Worked example: lattice parameter a, density and Young's modulus of crystals with the cubic Laves structure

The table below lists the calculated lattice parameter a, density and Young's modulus of 15 crystals with the cubic Laves structure, obtained with PET-OMAD-S in UPET.

```json
[
  {"crystal": "NaZn2", "a (Å)": 7.54, "density (g/cm³)": 4.77, "Young's modulus (GPa)": 56.67},
  {"crystal": "NaSb2", "a (Å)": 8.88, "density (g/cm³)": 5.05, "Young's modulus (GPa)": 31.75},
  {"crystal": "MgCu2", "a (Å)": 6.93, "density (g/cm³)": 6.03, "Young's modulus (GPa)": 114.73},
  {"crystal": "CsSb2", "a (Å)": 9.24, "density (g/cm³)": 6.35, "Young's modulus (GPa)": 51.00},
  {"crystal": "NaAg2", "a (Å)": 7.85, "density (g/cm³)": 6.56, "Young's modulus (GPa)": 61.90},
  {"crystal": "KBi2", "a (Å)": 9.44, "density (g/cm³)": 7.22, "Young's modulus (GPa)": 31.60},
  {"crystal": "NaBi2", "a (Å)": 9.26, "density (g/cm³)": 7.37, "Young's modulus (GPa)": 22.58},
  {"crystal": "RbBi2", "a (Å)": 9.52, "density (g/cm³)": 7.76, "Young's modulus (GPa)": 32.63},
  {"crystal": "CsBi2", "a (Å)": 9.62, "density (g/cm³)": 8.23, "Young's modulus (GPa)": 35.85},
  {"crystal": "SrRh2", "a (Å)": 7.61, "density (g/cm³)": 8.83, "Young's modulus (GPa)": 117.91},
  {"crystal": "YRh2", "a (Å)": 7.44, "density (g/cm³)": 9.51, "Young's modulus (GPa)": 179.94},
  {"crystal": "LuRh2", "a (Å)": 7.38, "density (g/cm³)": 12.58, "Young's modulus (GPa)": 174.90},
  {"crystal": "LiPt2", "a (Å)": 7.34, "density (g/cm³)": 13.32, "Young's modulus (GPa)": 207.52},
  {"crystal": "SrIr2", "a (Å)": 7.64, "density (g/cm³)": 14.07, "Young's modulus (GPa)": 146.30},
  {"crystal": "ScPt2", "a (Å)": 7.42, "density (g/cm³)": 14.14, "Young's modulus (GPa)": 229.29}
]
```

Young's modulus and density tend to move together here, a higher Young's modulus mostly coming with a higher density. Against the tendency, NaZn2 combines a higher Young's modulus than NaBi2 (56.67 GPa against 22.58 GPa) with a density that is lower (4.77 g/cm³ against 7.37 g/cm³).

We find a further exception in MgCu2 and RbBi2. Although MgCu2 has the higher Young's modulus of the two, 114.73 GPa compared with 32.63 GPa, its density (6.03 g/cm³) is lower than that of RbBi2 (7.76 g/cm³). The density ranges from 4.77 g/cm³ for NaZn2 up to 14.14 g/cm³ for ScPt2.